For this table we took 10 niobium vacancies in crystals that contain nitrogen and ran PBE calculations in VASP 6.6.1 to get their defect formation energy and outward shift of the neighbours.

| crystal | crystal structure | defect | defect formation energy (eV) | mean outward shift of neighbours (Å) |
|---|---|---|---|---|
| TaNbN2 | Cm | Nb vacancy (6-fold site), cell of 23 atoms | 3.9 | 0.09 |
| Ta2NbN3 | P-6 | Nb vacancy, cell of 35 atoms | 3.8 | 0.06 |
| TaNb2N3 | P-6m2 | Nb vacancy, cell of 23 atoms | 3.7 | 0.09 |
| TaNb5N6 | Pmm2 | Nb vacancy (site 1 of 3), cell of 23 atoms | 3.7 | 0.09 |
| NbV2N3 | P-6m2 | Nb vacancy, cell of 23 atoms | 3.3 | 0.06 |
| ZrNbN2 | P-6m2 | Nb vacancy, cell of 35 atoms | 3.1 | 0.12 |
| TiNb2MoN4 | P-6m2 | Nb vacancy, cell of 31 atoms | 2.0 | 0.04 |
| Ti2NbN3 | I4/mmm | Nb vacancy, cell of 29 atoms | 0.9 | 0.02 |
| Nb5CN4 | I4/m | Nb vacancy (next to 1 C and 5 N), cell of 29 atoms | 0.8 | -0.01 |
| ZrHf3Nb2N6 | P3m1 | Nb vacancy (site 1 of 2), cell of 35 atoms | 0.5 | 0.02 |

Crystals whose outward shift of the neighbours was larger usually had a defect formation energy that was higher as well, with some exceptions. An exception we marked was the Nb vacancy in ZrNbN2. Its outward shift of the neighbours of 0.12 Å was larger than the 0.06 Å of the Nb vacancy in Ta2NbN3, but its defect formation energy of 3.1 eV came out lower than the 3.8 eV of the Nb vacancy in Ta2NbN3. For defect formation energy, the range ran from 0.5 eV for the Nb vacancy in ZrHf3Nb2N6 up to 3.9 eV for the Nb vacancy in TaNbN2.

All defects were taken as neutral, with energies referred to atoms exchanged with the pure elements.